# Calculated maximum atomic spin moment and defect formation energy of point defects in crystals that contain gadolinium

We calculated the maximum atomic spin moment and defect formation energy of 9 point defects in crystals that contain gadolinium using PBE as implemented in VASP 6.6.1. The table below collects the values.

| crystal | crystal structure | defect | max. spin moment of an atom (μB) | defect formation energy (eV) |
|---|---|---|---|---|
| GdInN2 | R-3m | Gd-on-In antisite, cell of 28 atoms | 6.76 | -3.4 |
| GdYSb2 | R-3m | Gd-on-Y antisite, cell of 28 atoms | 6.78 | 0.0 |
| Gd2O3 | Ia-3 | Li interstitial, cell of 41 atoms | 6.75 | 0.9 |
| LaGdO3 | P3m1 | Li interstitial, +1% biaxial strain in the (0001) plane, cell of 31 atoms | 6.71 | 1.1 |
| GdPdRuSi2 | I-4m2 | Si vacancy, cell of 24 atoms | 6.80 | 3.0 |
| GdH3O3 | P6_3/m | O vacancy, cell of 27 atoms | 6.79 | 3.8 |
| Na3GdBr6 | R3 | Na vacancy (site 3 of 3), cell of 29 atoms | 6.76 | 4.3 |
| NaGdO2 | I4_1/amd | O vacancy, cell of 31 atoms | 6.77 | 6.3 |
| LaGdH6 | R-3m | Gd vacancy, cell of 31 atoms | 6.77 | 6.4 |

The defect formation energies did not follow the maximum atomic spin moments in any evident way. The largest maximum atomic spin moment belonged to the Si vacancy in GdPdRuSi2 (6.80 μB), the smallest to the Li interstitial in LaGdO3 (6.71 μB).